Table of density and bulk modulus for crystals that contain carbon

This table contains 7 crystals that contain carbon. Their density and bulk modulus were not taken from experiment but calculated with PBE in CP2K 2026.2.

| crystal | structure | density (g/cm³) | bulk modulus (GPa) |
|---|---|---|---|
| SiCO4 | F-43m | 2.112 | 173.8 |
| SiC | zinc blende | 3.180 | 212.4 |
| Si2SnC | Pmm2 | 4.338 | 92.5 |
| ZrTiC2 | P4/mmm | 5.737 | 229.8 |
| WSiC2 | P3m1 | 8.374 | 224.4 |
| TiTaC2 | P4/mmm | 9.835 | 293.0 |
| TaNbC2 | P4/mmm | 11.012 | 313.0 |

Of all entries, TaNbC2 has the highest density, at 11.012 g/cm³, and SiCO4 the lowest, at 2.112 g/cm³. For most crystals in the table, a higher bulk modulus is accompanied by a higher density. One deviation is found for SiCO4 and Si2SnC. The bulk modulus is 173.8 GPa for SiCO4 and 92.5 GPa for Si2SnC, while the density is 2.112 g/cm³ and 4.338 g/cm³, so the density of SiCO4 is lower despite its higher bulk modulus. The average density differs between the 4 crystals that contain silicon (4.501 g/cm³) and the rest of the table (8.861 g/cm³).